## Calculated elastic constant C33 and bulk modulus for crystals of space group I-42d

The workflow computed elastic constant C33 and bulk modulus for 16 crystals of space group I-42d. It used PBEsol as the method and VASP 6.6.1 as the program. The results are collected in the following table.

```
crystal	C33 (GPa)	bulk modulus (GPa)
LiGaTe2	41.52	29.5
GeO2	46.93	26.5
Mg2TeS	56.13	46.3
Hg2TeSe	56.57	46.4
CdSnSb2	58.80	43.1
GaAgTe2	61.98	49.2
ZnSnSb2	69.50	47.2
TlCuSe2	71.63	56.4
MgPbP2	72.97	53.2
CdSnAs2	74.26	54.9
GaAlSb2	80.78	52.8
CuInS2	97.22	75.8
GaCuS2	119.39	87.6
CaSiN2	133.43	142.8
Si2SnC	155.36	114.4
NaBO2	186.07	152.7
```

Sorting by elastic constant C33 gives a rough picture of the bulk modulus. Crystals with a higher elastic constant C33 mostly also have a higher bulk modulus. GaAlSb2 and TlCuSe2 are an example of an exception. Although the elastic constant C33 of GaAlSb2 is higher, at 80.78 GPa against 71.63 GPa, its bulk modulus is lower, at 52.8 GPa against 56.4 GPa.